Results for point defects in crystals that contain silicon: substitution energy and distance to the site's neighbours

This memo covers 7 point defects in crystals that contain silicon. For each, substitution energy and distance to the site's neighbours were calculated with PBEsol, using the unnamed code.

| crystal | crystal structure | defect | substitution energy (eV) | mean distance to neighbours (Å) |
|---|---|---|---|---|
| SiO2 | P4_2/mnm | Zn-doped, cell of 24 atoms | 7.8 | 1.9417 |
| Si4SnC5 | R3m | In-doped, cell of 40 atoms | 3.6 | 2.1309 |
| SmMn2Si2 | I4/mmm | Ge-doped, cell of 25 atoms | 0.3 | 2.4391 |
| Ni6Pt2Si3Ge | Pm | Ga-doped, cell of 24 atoms | 0.2 | 2.5632 |
| NbPt2Si3 | Pmc2_1 | Ti-doped, cell of 24 atoms | 0.1 | 2.6930 |
| Si6GeC5 | Cm | As-doped, cell of 48 atoms | −0.1 | 2.2786 |
| NiPdSiGe | Pm | Al-doped, cell of 32 atoms | −0.5 | 2.5686 |

In most cases, a higher substitution energy goes with a smaller distance to the site's neighbours. Ga-doped Ni6Pt2Si3Ge and As-doped Si6GeC5 go against this. Ga-doped Ni6Pt2Si3Ge has the higher substitution energy (0.2 eV against −0.1 eV), yet its distance to the site's neighbours is larger: 2.5632 Å against 2.2786 Å. The substitution energy of Zn-doped SiO2 is the highest in the set (7.8 eV). The substitution energy of Al-doped NiPdSiGe is the lowest (−0.5 eV). For crystals that contain germanium (3 of them), the average substitution energy is −0.1 eV. For the others it is 3.0 eV.

Each defect is neutral. Its energy counts atoms as exchanged with the pure elements.